The following table gives the outward shift of the neighbours, defect formation energy, gap between filled and empty levels and maximum shift of a host atom for 12 point defects in crystals that contain gallium. Every entry is the result of a PBEsol calculation performed with VASP.

```
crystal	crystal structure	defect	mean outward shift of neighbours (Å)	defect formation energy (eV)	gap between filled and empty levels (eV)	max. shift of a host atom (Å)
AlGaInAs3	Imm2	As vacancy (next to 2 Al and 2 Ga), cell of 29 atoms	-0.20	3.58	0.000	0.587
Sc5GaN6	Amm2	N vacancy (site 5 of 6), cell of 23 atoms	0.07	2.71	0.000	0.285
Al3Ga2As2P3	Cm	Ga vacancy (next to 2 As and 2 P), cell of 29 atoms	-0.20	4.10	0.000	0.234
ZnGa6SiN8	P-42m	N vacancy (next to 3 Ga and 1 Si), cell of 31 atoms	-0.05	4.31	0.000	0.193
Ga5In3N8	P3m1	In-on-Ga antisite (site 5 of 5), cell of 48 atoms	0.16	1.10	0.163	0.165
AlGaIn2As4	Pmm2	Al-on-As antisite (next to 2 Al and 2 Ga), cell of 32 atoms	0.06	2.78	0.000	0.139
AlGa4In3P8	Pm	Ga-on-In antisite (site 1 of 3), cell of 32 atoms	-0.13	-0.44	0.991	0.137
ScAl2GaO6	R3	Ga-on-Sc antisite, cell of 40 atoms	-0.06	4.02	4.295	0.112
Al3GaAs2P2	Pm	P-on-Al antisite (site 3 of 3), cell of 32 atoms	0.04	2.86	0.094	0.086
AlGa3AsP3	R3m	P-on-As antisite, cell of 32 atoms	-0.06	-0.25	1.274	0.071
AlGa2AsP2	P3m1	Al-on-Ga antisite (next to 3 As and 1 P), cell of 24 atoms	0.00	-0.24	1.223	0.011
AlGaIn2P4	R3m	Ga-on-Al antisite, cell of 32 atoms	0.00	0.38	0.797	0.002
```

A larger maximum shift of a host atom goes, in most cases, with a smaller gap between filled and empty levels. I note an exception in the Ga-on-Sc antisite in ScAl2GaO6 and the Ga-on-Al antisite in AlGaIn2P4. Although the Ga-on-Sc antisite in ScAl2GaO6 has a larger maximum shift of a host atom (0.112 Å) than the Ga-on-Al antisite in AlGaIn2P4 (0.002 Å), its gap between filled and empty levels of 4.295 eV is larger than the 0.797 eV found for the Ga-on-Al antisite in AlGaIn2P4. Each defect is taken as neutral, and atoms are exchanged with the pure elements when computing its energy.